This entry collects mean nearest-neighbour distance, minimum optical phonon frequency and maximum zone-centre phonon frequency without LO shift of 15 crystals that contain tin. We calculated everything with rVV10, using the unnamed plane-wave code.

\begin{tabular}{lrrr}
\hline
crystal & mean nearest-neighbour distance (Å) & min. optical phonon at Γ (cm⁻¹) & max. phonon at Γ, no LO shift (cm⁻¹) \\
\hline
SnSO4 (Pnma) & 1.647 & 21.3 & 1140.5 \\
SiSnPbC (R3m) & 2.282 & 29.7 & 710.8 \\
GeSnO2 (Pmn2\_1) & 2.034 & 30.8 & 610.1 \\
Ge3Sn5O8 (P4mm) & 2.189 & -50.7 & 505.1 \\
SnS2 (Ibam) & 2.462 & 53.1 & 368.0 \\
Hf3SnS8 (P-3m1) & 2.581 & 16.1 & 340.9 \\
ZrSn3S8 (P-3m1) & 2.614 & 19.8 & 333.0 \\
SnS2 (P6\_3/mmc) & 2.677 & -104.7 & 321.8 \\
Sn4TeS7 (P3m1) & 2.704 & -140.7 & 317.4 \\
Cu2SnCl6 (R-3) & 2.279 & 56.5 & 267.6 \\
SnS (Pnma) & 2.684 & 36.2 & 267.5 \\
Sn3TeSe8 (R-3m) & 2.793 & 46.0 & 222.1 \\
ZnSnTeSe (R3m) & 2.732 & 30.7 & 197.9 \\
SnPb3Te2Se2 (Pm) & 3.071 & 23.4 & 124.7 \\
CdSnTeSe (R3m) & 3.005 & 46.1 & 124.5 \\
\hline
\end{tabular}

The mean nearest-neighbour distance of SnPb3Te2Se2 is largest in the table at 3.071 Å, while that of SnSO4 is smallest at 1.647 Å. Roughly speaking, mean nearest-neighbour distance runs against maximum zone-centre phonon frequency without LO shift: a higher maximum zone-centre phonon frequency without LO shift mostly goes with a smaller mean nearest-neighbour distance. Compare Hf3SnS8 with Cu2SnCl6: maximum zone-centre phonon frequency without LO shift is 340.9 cm⁻¹ and 267.6 cm⁻¹, mean nearest-neighbour distance is 2.581 Å and 2.279 Å. So Hf3SnS8 has the higher maximum zone-centre phonon frequency without LO shift but the larger mean nearest-neighbour distance. In the phonon table below, any negative frequency is an imaginary frequency. Where one shows up, the structure isn't stable as it is.